A table of Fermi velocity and density of states near the Fermi level for crystals that contain titanium

This table contains calculated values of the Fermi velocity and density of states near the Fermi level for 9 crystals that contain titanium. The calculations were made with RPBE in VASP 6.6.1. The crystal structures were relaxed beforehand, with PBEsol. The mean atomic mass is listed for reference. It was not computed. It is fixed by the formula.

```
crystal   structure  mean Fermi velocity (×10⁵ m/s)  DOS within 0.2 eV of the Fermi level (states/eV per atom)  mean atomic mass (u)
Ti2CN          R-3m                           6.073                                                       0.33                    30
TiAl3        I4/mmm                           4.663                                                       0.43                    32
TiAlCoRh       P4mm                           2.650                                                       0.63                    59
TiTaC2         R-3m                           6.760                                                       0.30                    63
TiWC2         P-6m2                           6.133                                                       0.37                    64
TiGa3        I4/mmm                           5.508                                                       0.36                    64
TiMnRh2     Heusler                           3.780                                                       0.32                    77
HfTi3          Imm2                           2.683                                                       1.03                    81
TiTaRu2      P4/mmm                           3.306                                                       0.77                   108
```

Start with the extremes. HfTi3 has the highest density of states near the Fermi level in the table, at 1.03 states/eV per atom. TiTaC2 has the lowest, at 0.30 states/eV per atom. A rough rule holds in this set. A higher Fermi velocity tends to come with a lower density of states near the Fermi level. Treat it as a tendency only. Here is a case that breaks the rule. TiWC2 has a Fermi velocity of 6.133 ×10⁵ m/s, TiMnRh2 one of 3.780 ×10⁵ m/s. So the Fermi velocity is higher for TiWC2. Its density of states near the Fermi level is 0.37 states/eV per atom, though, and that is higher than 0.32 states/eV per atom for TiMnRh2.